## Calculated outward shift of the neighbours, maximum shift of a host atom and defect formation energy for aluminium vacancies

This table covers 9 aluminium vacancies. It shows outward shift of the neighbours, maximum shift of a host atom and defect formation energy. Each value is an r2SCAN result from VASP 6.6.1.

```
crystal   crystal structure                                      defect  mean outward shift of neighbours (Å)  max. shift of a host atom (Å)  defect formation energy (eV)
Sc5Al3N8               C2/m  Al vacancy (site 2 of 2), cell of 31 atoms                                  0.15                           0.16                          8.51
Al7Sb6As                R3m  Al vacancy (site 2 of 7), cell of 41 atoms                                  0.08                           0.34                          3.53
Al2Pt          antifluorite                Al vacancy, cell of 23 atoms                                  0.06                           0.06                          1.13
AlIr              CsCl type                Al vacancy, cell of 31 atoms                                  0.01                           0.06                         -0.16
Al10WMo                P312  Al vacancy (site 3 of 5), cell of 35 atoms                                 -0.02                           0.13                          2.11
GaAlP2                   Cm  Al vacancy (site 3 of 3), cell of 35 atoms                                 -0.03                           0.07                          5.37
Al                 P6_3/mmc  Al vacancy (site 1 of 2), cell of 35 atoms                                 -0.03                           0.03                          0.79
AlAs               wurtzite                Al vacancy, cell of 35 atoms                                 -0.04                           0.07                          3.23
GaAlAs2                  Cm  Al vacancy (site 1 of 3), cell of 35 atoms                                 -0.11                           0.13                          4.33
```

In most cases, the maximum shift of a host atom is larger when the defect formation energy is higher. This is a tendency, not a law. One exception is the Al vacancy in GaAlP2 compared with the Al vacancy in Al7Sb6As. The defect formation energy of the Al vacancy in GaAlP2 is higher (5.37 eV against 3.53 eV). Its maximum shift of a host atom, 0.07 Å, is still smaller than the 0.34 Å of the Al vacancy in Al7Sb6As. At the top of the range is the Al vacancy in Sc5Al3N8, with the highest defect formation energy: 8.51 eV. At the bottom is the Al vacancy in AlIr, with -0.16 eV. The defects are neutral. Their energies are for atoms exchanged with the pure elements.